**Surface energy, work function and density of states near the Fermi level for a set of films that contain sulfur**

I calculated the surface energy, work function and density of states near the Fermi level of 13 films that contain sulfur with PBE in CP2K, and the results are in the table below.

\begin{tabular}{lrrrrr}
\hline
crystal & crystal structure & film & surface energy (J/m²) & work function (eV) & DOS within 0.2 eV of the Fermi level (states/eV per atom) \\
\hline
CuS2(100) & Pnnm & 11.8 Å & 0.41 & 5.208 & 0.45 \\
ReMoTe2S2(110) & Imm2 & 5.1 Å & 0.49 & 4.641 & 0.41 \\
NaY2ScS4(010) & C2/m & 9.7 Å & 0.94 & 2.635 & 0.43 \\
Ni3S2(10-11) & R32 & 8.1 Å & 0.68 & 4.652 & 0.60 \\
Hf2S(10-10) & P6\_3/mmc & 11.7 Å & 2.08 & 3.941 & 0.70 \\
Ni2AsPS2(001) & P2\_1 & 16.9 Å & 0.43 & 4.979 & 0.51 \\
Ti2SeS(100) & Imm2 & 8.4 Å & 1.33 & 3.811 & 0.80 \\
V4GaS8(001) & F-43m & 14.6 Å & 0.31 & 5.196 & 0.27 \\
Zr2CS(11-20) & P6\_3/mmc & 8.6 Å & 2.23 & 3.251 & 0.49 \\
NiS(10-10) & NiAs type & 9.0 Å & 0.49 & 5.206 & 0.76 \\
TiS(10-10) & NiAs type & 11.3 Å & 1.06 & 4.034 & 0.88 \\
CoSbS(100) & Pmn2\_1 & 9.1 Å & 1.03 & 4.682 & 0.76 \\
NiS2(001) & Pa-3 & 5.5 Å & 0.25 & 4.831 & 0.59 \\
\hline
\end{tabular}

Of all the crystals here, CuS2(100) has the largest work function (5.208 eV), while NaY2ScS4(010) has the smallest (2.635 eV). As a rule, a higher surface energy goes with a smaller work function in this table, with some exceptions.

Compare Hf2S(10-10) and NaY2ScS4(010): the surface energy is higher for Hf2S(10-10) (2.08 J/m², against 0.94 J/m²), but the work function is larger (3.941 eV, against 2.635 eV). Of NiS(10-10) and NiS2(001), NiS(10-10) has the higher surface energy, 0.49 J/m² to 0.25 J/m², and still its work function (5.206 eV) is larger than that of NiS2(001) (4.831 eV). So this pair breaks the tendency too. On average, the work function is 4.917 eV for the 4 crystals that contain nickel and 4.155 eV for the remaining ones.